Films that contain ruthenium: density of states near the Fermi level and surface energy

So what's in the table: 14 films that contain ruthenium, with density of states near the Fermi level and surface energy for each, worked out using r2SCAN in VASP.

\begin{tabular}{lrrrr}
\hline
crystal & crystal structure & film & DOS within 0.2 eV of the Fermi level (states/eV per atom) & surface energy (J/m²) \\
\hline
AgRu(11-20) & R-3m & 9.5 Å & 1.354 & 1.621 \\
VRu(110) & CsCl type & 12.6 Å & 1.274 & 2.445 \\
Ta5RuW4(110) & P4/mmm & 4.5 Å & 1.225 & 3.030 \\
Rh2Ru5(100) & C2/m & 8.8 Å & 1.213 & 2.841 \\
NbAlRu2(110) & P4/mmm & 4.4 Å & 0.963 & 2.411 \\
Ru2Si(100) & Pnma & 5.2 Å & 0.943 & 2.513 \\
AlRu(110) & CsCl type & 8.4 Å & 0.808 & 2.442 \\
Al4RuMo(100) & Cmmm & 6.8 Å & 0.716 & 1.660 \\
Zn3Ru(100) & I4/mmm & 9.3 Å & 0.660 & 1.857 \\
RuWN(100) & P4/nmm & 7.0 Å & 0.621 & 2.788 \\
TiRu(110) & CsCl type & 10.8 Å & 0.617 & 2.802 \\
ThRu2B2(001) & Fddd & 7.5 Å & 0.552 & 2.299 \\
NiRuSi4(101) & P4/mmm & 6.4 Å & 0.378 & 1.204 \\
RuB2(100) & Pmmn & 10.0 Å & 0.266 & 2.699 \\
\hline
\end{tabular}

The highest density of states near the Fermi level in the table belongs to AgRu(11-20), at 1.354 states/eV per atom, and the lowest to RuB2(100), at 0.266 states/eV per atom. As far as this table goes, density of states near the Fermi level and surface energy look unrelated.